The effective electron mass and band gap of 8 crystals that contain yttrium appear in the table that follows. They come from calculations with r2SCAN, carried out in VASP. All geometries were taken from earlier relaxations with PBEsol. The mean atomic mass column is obtained from the formula alone, not from the computed results.

```
crystal          electron mass (mₑ)  band gap (eV)  mean atomic mass (u)
Y3Te3N (P-62m)                  0.3            0.3                  94.8
YAl2GaN4 (Pmm2)                 0.3            0.7                  33.6
YScGaN3 (Imm2)                  0.4            1.4                  40.9
YScInN3 (P3m1)                  0.5            1.6                  48.5
YGaN2 (Pmc2_1)                  0.2            1.6                  46.7
Y2ScAlO6 (I4/m)                 0.8            3.9                  34.6
Li4YTaO6 (C2)                   0.9            4.5                  32.8
LaYO3 (Pnma)                    2.2            5.1                  55.2
```

At one end of the range of band gaps stands LaYO3, with 5.1 eV. At the other end is Y3Te3N, with 0.3 eV. Crystals with a larger band gap tend, on the whole, to have a larger effective electron mass as well. This does not hold for every pair. Although the band gap of YGaN2 (1.6 eV) is larger than that of Y3Te3N (0.3 eV), the effective electron mass of YGaN2 is smaller: 0.2 mₑ against 0.3 mₑ. Averaged over the 3 crystals that contain oxygen, the band gap comes to 4.5 eV, compared with 1.1 eV for the rest.